Worked example: longitudinal speed of sound and density of crystals of space group Pmm2 that contain molybdenum

For this exercise we calculated the longitudinal speed of sound and density of 11 crystals of space group Pmm2 that contain molybdenum with MACE-MPA-0, using MACE, and collected the results in the table.

\begin{tabular}{lrr}
\hline
crystal & longitudinal speed of sound (km/s) & density (g/cm³) \\
\hline
Nb7MoN8 & 7.73 & 8.18 \\
Ta2WMoN4 & 6.80 & 13.95 \\
ZrMoS2 & 6.60 & 6.52 \\
Ta2WMoC4 & 6.54 & 13.22 \\
CrNi6Mo & 6.16 & 8.95 \\
Mo2AsN & 5.76 & 8.87 \\
Nb3Co3Ru5Mo & 5.65 & 10.24 \\
AgPt2IrMo4 & 5.34 & 14.46 \\
NbPt2Mo & 5.00 & 15.21 \\
TaPt2Mo & 4.68 & 17.53 \\
Re3Mo & 4.38 & 17.68 \\
\hline
\end{tabular}

No crystal in the table exceeds Re3Mo in density (17.68 g/cm³), and none falls below ZrMoS2 (6.52 g/cm³). Compare the longitudinal speed of sound with the density: where the first is higher, the second is usually lower. Compare Ta2WMoN4 with Mo2AsN. Although Ta2WMoN4 has the higher longitudinal speed of sound of the two (6.80 km/s against 5.76 km/s), its density of 13.95 g/cm³ is higher than the 8.87 g/cm³ of Mo2AsN. Although ZrMoS2 and Ta2WMoC4 agree closely in longitudinal speed of sound (6.60 km/s and 6.54 km/s), the density of ZrMoS2 is 6.52 g/cm³ and that of Ta2WMoC4 is 13.22 g/cm³.

These results do not establish that each crystal can be made. Some of the structures here exist only on paper.